Calculated mean nearest-neighbour distance, lattice parameter c and density for crystals of space group Cmc2_1 that contain oxygen

Using UPET with PET-OMAD-S, we computed the mean nearest-neighbour distance, lattice parameter c and density of 12 crystals of space group Cmc2_1 that contain oxygen. The table gives the values. The mean atomic mass needed no calculation beyond the formula.

| crystal | mean atomic mass (u) | mean nearest-neighbour distance (Å) | c (Å) | density (g/cm³) |
|---|---|---|---|---|
| Na2SiO3 | 20 | 1.85 | 4.83 | 2.606 |
| LaTaO4 | 64 | 2.04 | 5.63 | 7.535 |
| Si2P2O | 27 | 1.89 | 5.83 | 2.454 |
| Al2O3 | 20 | 1.73 | 4.94 | 2.541 |
| Sr2Nb2O7 | 43 | 2.01 | 5.70 | 5.209 |
| Si2As2O | 44 | 1.94 | 6.02 | 3.757 |
| Ge2N2O | 38 | 1.79 | 5.12 | 4.549 |
| Ga2O3 | 37 | 1.81 | 5.09 | 4.324 |
| Si2N2O | 20 | 1.67 | 4.87 | 2.774 |
| Ti2N2O | 28 | 1.84 | 5.38 | 2.859 |
| Li2SiO3 | 15 | 1.72 | 4.67 | 2.538 |
| Cu2SiO3 | 34 | 1.71 | 5.02 | 4.756 |

Of the crystals in the table, LaTaO4 had the largest mean nearest-neighbour distance (2.04 Å) and Si2N2O the smallest mean nearest-neighbour distance (1.67 Å). In most cases, the crystals with the larger mean nearest-neighbour distance also showed the larger lattice parameter c. An exception to this was found in Na2SiO3 compared with Ge2N2O: 1.85 Å against 1.79 Å for the mean nearest-neighbour distance, which is larger for Na2SiO3, but 4.83 Å against 5.12 Å for the lattice parameter c, which is smaller for Na2SiO3. Likewise, LaTaO4 had a larger mean nearest-neighbour distance than Si2P2O, 2.04 Å as opposed to 1.89 Å, while the lattice parameter c of LaTaO4 was smaller than that of Si2P2O, 5.63 Å as opposed to 5.83 Å.